## Crystals that contain gold: longitudinal speed of sound, density of states near the Fermi level and elastic constant C11

We calculated the longitudinal speed of sound, density of states near the Fermi level and elastic constant C11 for 7 crystals that contain gold with PBEsol in the unnamed code, and the results are listed below.

\begin{tabular}{lrrrr}
\hline
crystal & structure & longitudinal speed of sound (km/s) & DOS within 0.2 eV of the Fermi level (states/eV per atom) & C11 (GPa) \\
\hline
Ga2Au & CdI2 type & 3.3 & 0.31 & 89.3 \\
AgAuPd2Sn2 & P-3m1 & 3.7 & 0.28 & 182.7 \\
BaAuSi2Ge & I4mm & 4.3 & 0.23 & 127.5 \\
ZnGaAu & half-Heusler & 3.3 & 0.33 & 104.5 \\
Cu2AgAu & I4/mmm & 4.0 & 0.29 & 205.7 \\
In2Au & CdI2 type & 2.6 & 0.35 & 58.1 \\
InAuTe2 & R3m & 3.0 & 0.24 & 77.3 \\
\hline
\end{tabular}

Of all the crystals in the table, BaAuSi2Ge has the highest longitudinal speed of sound, 4.3 km/s, and In2Au has the lowest, 2.6 km/s. There is a tendency here: a higher longitudinal speed of sound usually goes along with a higher elastic constant C11. BaAuSi2Ge and AgAuPd2Sn2 go against this. With 4.3 km/s, BaAuSi2Ge has the higher longitudinal speed of sound (for AgAuPd2Sn2 it is 3.7 km/s), but the elastic constant C11 of BaAuSi2Ge, 127.5 GPa, is lower than that of AgAuPd2Sn2, 182.7 GPa.